Crystals that contain titanium: density, volume per atom and formation energy

This table gives the density, volume per atom and formation energy of 14 crystals that contain titanium. The figures were calculated, using MACE-MPA-0 within MACE. Unlike the other columns, the mean atomic mass is fixed by the formula and was not computed.

| crystal | density (g/cm³) | volume per atom (Å³) | formation energy (eV/atom) | mean atomic mass (u) |
|---|---|---|---|---|
| ZrTi2N3 (P2/m) | 5.997 | 10.57 | -1.7043 | 38 |
| Ti4CdP4S (I4/mmm) | 3.961 | 19.28 | -0.6561 | 46 |
| TiTa2N3 (P-6m2) | 11.857 | 10.55 | -1.2197 | 75 |
| Ti2NiIrSi2 (P2_1/m) | 7.967 | 13.99 | -0.9276 | 67 |
| KTi2BiO6 (I-42m) | 6.094 | 11.98 | -2.5154 | 44 |
| Ti2Sn (P6_3/mmc) | 6.522 | 18.20 | -0.3416 | 71 |
| HfTi3 (P6_3/mmc) | 7.269 | 18.40 | 0.0169 | 81 |
| TiWN2 (P4/mmm) | 10.990 | 9.81 | -0.8977 | 65 |
| Hf2Ti4TaNbO16 (Imm2) | 6.398 | 11.66 | -3.2098 | 45 |
| TiPdSi2 (Pmc2_1) | 5.966 | 14.64 | -0.4858 | 53 |
| Ti2NbN3 (P-3m1) | 6.407 | 9.96 | -1.5276 | 38 |
| TiOsAs (P31m) | 11.313 | 15.32 | -0.5009 | 104 |
| HfTi4Cr2N7 (R3m) | 6.989 | 9.71 | -1.3710 | 41 |
| TiMo5 (P2/m) | 9.272 | 15.75 | -0.0974 | 88 |

The highest formation energy in the table belongs to HfTi3, at 0.0169 eV/atom, and the lowest to Hf2Ti4TaNbO16, at -3.2098 eV/atom. There is a tendency, rather than a strict rule, for a higher formation energy to accompany a higher mean atomic mass. One case running against this is TiPdSi2, whose formation energy (-0.4858 eV/atom) exceeds that of TiTa2N3 (-1.2197 eV/atom) while its mean atomic mass (53 u) is lower than that of TiTa2N3 (75 u).